# Calculated formation energy, Fermi velocity and density of crystals that contain palladium

Calculations with vdW-DF-cx in VASP 6.6.1 gave the formation energy, Fermi velocity and density of 9 crystals that contain palladium, which are collected in the table below.

```
crystal,structure,formation energy (eV/atom),mean Fermi velocity (×10⁵ m/s),density (g/cm³)
AgPd,R-3m,-0.057,6.62,11.44
FePd,P4/mmm,-0.029,4.59,10.18
AgPd2Sn,P-6m2,-0.146,6.65,9.53
AuPd,R-3m,-0.057,4.84,15.87
Pd2BiSb,P-6m2,-0.353,8.44,10.59
CuPd,R-3m,-0.085,6.29,10.67
FePd,R-3m,0.043,3.79,10.13
Pd2BiAs,P-6m2,-0.237,8.19,10.40
FePd,CsCl type,0.112,2.77,9.93
```

- The highest Fermi velocity in the table was that of Pd2BiSb (8.44 ×10⁵ m/s), and the lowest was that of FePd (CsCl type) (2.77 ×10⁵ m/s).
- A lower formation energy was usually found in the crystals whose Fermi velocity was higher.
- One exception was AgPd, whose Fermi velocity of 6.62 ×10⁵ m/s was higher than the 6.29 ×10⁵ m/s of CuPd, while its formation energy, -0.057 eV/atom, was higher than that of CuPd, -0.085 eV/atom.
- Along the series CuPd 6.29 ×10⁵ m/s, AgPd 6.62 ×10⁵ m/s, AuPd 4.84 ×10⁵ m/s, steps down the group did not all move the Fermi velocity in the same direction.